We calculated the densities of 19 crystals of space group R3m that contain carbon with r2SCAN, using VASP. The results are summarized in the table. Mean atomic masses are derived from the formulas and are not outputs of the calculations. Some of these crystals exist only on paper, and calculations of this kind do not show which of them can be made.

| crystal | density (g/cm³) | mean atomic mass (u) |
|---|---|---|
| SiSn2C5 | 5.4 | 41 |
| NbW3C3 | 14.1 | 97 |
| ZrNbSiC | 6.2 | 56 |
| Zr2Ge3Sn2C | 5.4 | 81 |
| Ge2Sn3C3 | 6.3 | 67 |
| TaNbSiC | 9.2 | 78 |
| Si3Ge3Pb2C2 | 6.1 | 74 |
| Hf5Ge2SnC2 | 9.6 | 118 |
| Ge4Sn3C | 5.8 | 82 |
| Ti3VC2N2 | 5.3 | 31 |
| Zr3VC2N2 | 6.7 | 47 |
| HgSnCO | 8.6 | 87 |
| BaCO3 | 4.3 | 39 |
| TiTaC | 9.8 | 80 |
| Hf3VC2N2 | 11.8 | 80 |
| Zr3HfC3N | 8.2 | 63 |
| ZrMoSiC | 6.5 | 57 |
| Ge5Sn2C | 5.6 | 77 |
| Si7SnC8 | 3.9 | 26 |

The density ranges from 3.9 g/cm³ for Si7SnC8 to 14.1 g/cm³ for NbW3C3. On the whole, the density and the mean atomic mass rise together: a higher density mostly goes with a higher mean atomic mass. For Zr3VC2N2 and Zr2Ge3Sn2C, the relation is reversed. The density of Zr3VC2N2 is higher (6.7 g/cm³ against 5.4 g/cm³), but its mean atomic mass is lower (47 u against 81 u). Even with heavier atoms, Zr2Ge3Sn2C ends up less dense than Zr3VC2N2. Each atom of Zr2Ge3Sn2C occupies 24.8 Å³, while each atom of Zr3VC2N2 occupies 11.7 Å³, and density is mean atomic mass over volume per atom. Zr3HfC3N and Ge4Sn3C likewise depart from the pattern. The density is higher for Zr3HfC3N (8.2 g/cm³) than for Ge4Sn3C (5.8 g/cm³), whereas the mean atomic mass is lower for Zr3HfC3N (63 u) than for Ge4Sn3C (82 u). Ge4Sn3C is the less dense of the two even though its atoms are heavier. The reason is that they take up more room, 23.8 Å³ per atom against 12.7 Å³ for Zr3HfC3N, and density is mean atomic mass over volume per atom.